# Calculated band gaps, crystals of space group Pm that contain oxygen

Calculations with mBJ in VASP gave the band gaps of 13 crystals of space group Pm that contain oxygen, which are listed in the table. Before these calculations, all structures were relaxed with PBEsol. Unlike the other columns, the mean atomic mass came directly from the formula of each crystal.

```json
[
  {"crystal": "Ag2H2SO", "band gap (eV)": 1.33, "mean atomic mass (u)": 44.3},
  {"crystal": "Ag2TeH2O", "band gap (eV)": 0.86, "mean atomic mass (u)": 60.2},
  {"crystal": "KInH2O2", "band gap (eV)": 1.25, "mean atomic mass (u)": 31.3},
  {"crystal": "ZrTi2Pb3O9", "band gap (eV)": 2.72, "mean atomic mass (u)": 63.5},
  {"crystal": "MgZn3O4", "band gap (eV)": 3.09, "mean atomic mass (u)": 35.6},
  {"crystal": "ScAl4Ga2InO12", "band gap (eV)": 4.85, "mean atomic mass (u)": 30.0},
  {"crystal": "ZnSnO2", "band gap (eV)": 1.59, "mean atomic mass (u)": 54.0},
  {"crystal": "RbNaH2O2", "band gap (eV)": 6.61, "mean atomic mass (u)": 23.7},
  {"crystal": "Ta3VO10", "band gap (eV)": 1.39, "mean atomic mass (u)": 53.8},
  {"crystal": "Rb2S3N2O3", "band gap (eV)": 2.12, "mean atomic mass (u)": 34.3},
  {"crystal": "HfSi2GeO8", "band gap (eV)": 3.69, "mean atomic mass (u)": 36.3},
  {"crystal": "ScAl2GaO6", "band gap (eV)": 5.27, "mean atomic mass (u)": 26.5},
  {"crystal": "K2IClO6", "band gap (eV)": 4.66, "mean atomic mass (u)": 33.7}
]
```

The largest band gap in the table belonged to RbNaH2O2 (6.61 eV), the smallest to Ag2TeH2O (0.86 eV). A higher mean atomic mass tended to go with a smaller band gap in this table.

Not every pair followed it. ZrTi2Pb3O9 had a higher mean atomic mass than KInH2O2 (63.5 u against 31.3 u), but a band gap of 2.72 eV, which was larger than the 1.25 eV of KInH2O2. Rb2S3N2O3 and K2IClO6 showed that a similar mean atomic mass (34.3 u against 33.7 u) need not mean a similar band gap: they had 2.12 eV and 4.66 eV.